## Table of minimum direct gaps for crystals of three elements

This table collects calculated minimum direct gaps for 14 crystals of three elements. The method throughout is LDA, and the program is SIESTA. All structures were first relaxed with rev-vdW-DF2. Only then were the listed properties calculated, with a different method. The mean atomic mass needs no calculation of this kind, since it is fixed by the formula of each crystal.

| crystal | structure | minimum direct gap (eV) | mean atomic mass (u) |
|---|---|---|---|
| Ge2As2Te5 | P-3m1 | 0.4 | 104 |
| NiPS3 | C2/m | 0.4 | 37 |
| HfSn2Se6 | P-3m1 | 0.8 | 99 |
| Mo2Te3Se | P3m1 | 0.8 | 109 |
| Zr2Se3S | P3m1 | 0.9 | 75 |
| ZnPbO2 | P4mm | 1.1 | 76 |
| WMo3Se8 | Pmm2 | 1.2 | 92 |
| SiSn2S4 | P2_1/c | 1.8 | 56 |
| TiPbCl6 | R3 | 2.0 | 58 |
| ZrSO | P3m1 | 2.0 | 46 |
| MgSnO2 | P4/nmm | 2.1 | 44 |
| ScB7N8 | Cmm2 | 2.2 | 15 |
| BaSnF4 | P4/nmm | 3.5 | 55 |
| Al3B5N8 | Pmm2 | 3.6 | 15 |

Although the mean atomic mass of SiSn2S4 (56 u) is close to that of BaSnF4 (55 u), their minimum direct gaps are well apart, at 1.8 eV and 3.5 eV. As a rule, crystals with a higher mean atomic mass have a smaller minimum direct gap, though the tendency is not strict.

One exception is WMo3Se8. Its mean atomic mass is higher than that of NiPS3 (92 u against 37 u), yet its minimum direct gap is larger (1.2 eV against 0.4 eV). The 4 crystals that contain selenium have a mean minimum direct gap of 0.9 eV. For the others the mean is 1.9 eV.